This screening covered 15 point defects in crystals that contain titanium. Their maximum atomic spin moment and gap between filled and empty levels were computed with HSEsol in the unnamed code and are collected in the table. The crystal structures used here had been relaxed beforehand with PBEsol.

```json
[
  {"crystal": "TiNi4SiO8", "crystal structure": "F-43m", "defect": "Bi-doped, cell of 28 atoms", "max. spin moment of an atom (μB)": 1.7, "gap between filled and empty levels (eV)": 0.353},
  {"crystal": "TiPtGe", "crystal structure": "half-Heusler", "defect": "Ti-on-Pt antisite, cell of 48 atoms", "max. spin moment of an atom (μB)": 1.1, "gap between filled and empty levels (eV)": 0.000},
  {"crystal": "HfTiO4", "crystal structure": "Pc", "defect": "Ti vacancy, cell of 23 atoms", "max. spin moment of an atom (μB)": 0.8, "gap between filled and empty levels (eV)": 0.884},
  {"crystal": "SrTiO3", "crystal structure": "P4/mmm", "defect": "16.7% V, +1.5% biaxial strain in the (001) plane", "max. spin moment of an atom (μB)": 0.8, "gap between filled and empty levels (eV)": 2.085},
  {"crystal": "TiO2", "crystal structure": "I4_1/amd", "defect": "Ti vacancy, cell of 29 atoms", "max. spin moment of an atom (μB)": 0.6, "gap between filled and empty levels (eV)": 0.000},
  {"crystal": "BaSrTi2O6", "crystal structure": "R3m", "defect": "Ti vacancy (site 1 of 2), cell of 29 atoms", "max. spin moment of an atom (μB)": 0.6, "gap between filled and empty levels (eV)": 0.000},
  {"crystal": "ZrHfTiGeO8", "crystal structure": "I-4", "defect": "Nb-doped, cell of 48 atoms", "max. spin moment of an atom (μB)": 0.6, "gap between filled and empty levels (eV)": 1.890},
  {"crystal": "ZrTiPb2O6", "crystal structure": "P4mm", "defect": "Sb-doped, cell of 40 atoms", "max. spin moment of an atom (μB)": 0.5, "gap between filled and empty levels (eV)": 0.153},
  {"crystal": "ZrTiO4", "crystal structure": "Pmc2_1", "defect": "P-doped, cell of 24 atoms", "max. spin moment of an atom (μB)": 0.4, "gap between filled and empty levels (eV)": 1.683},
  {"crystal": "BaTiO3", "crystal structure": "P4mm", "defect": "Ba vacancy, cell of 29 atoms", "max. spin moment of an atom (μB)": 0.4, "gap between filled and empty levels (eV)": 0.000},
  {"crystal": "Ba2TiSnO6", "crystal structure": "Amm2", "defect": "Ba vacancy, cell of 29 atoms", "max. spin moment of an atom (μB)": 0.2, "gap between filled and empty levels (eV)": 0.000},
  {"crystal": "Ti2SnO6", "crystal structure": "C2", "defect": "Sb-doped, cell of 36 atoms", "max. spin moment of an atom (μB)": 0.2, "gap between filled and empty levels (eV)": 1.187},
  {"crystal": "Sr2HfTiO6", "crystal structure": "I4/m", "defect": "Sr vacancy, cell of 39 atoms", "max. spin moment of an atom (μB)": 0.1, "gap between filled and empty levels (eV)": 0.000},
  {"crystal": "La2TiBiO6", "crystal structure": "R3", "defect": "Zr-doped, cell of 40 atoms", "max. spin moment of an atom (μB)": 0.1, "gap between filled and empty levels (eV)": 1.461},
  {"crystal": "ZrHf2TiO8", "crystal structure": "P-42m", "defect": "La-doped, cell of 48 atoms", "max. spin moment of an atom (μB)": 0.1, "gap between filled and empty levels (eV)": 0.000}
]
```

Averaged over the 3 crystals that contain barium, the gap between filled and empty levels is 0.000 eV. For the remaining crystals the mean is 0.808 eV. Across the table, the gap between filled and empty levels does not follow the maximum atomic spin moment in any obvious way.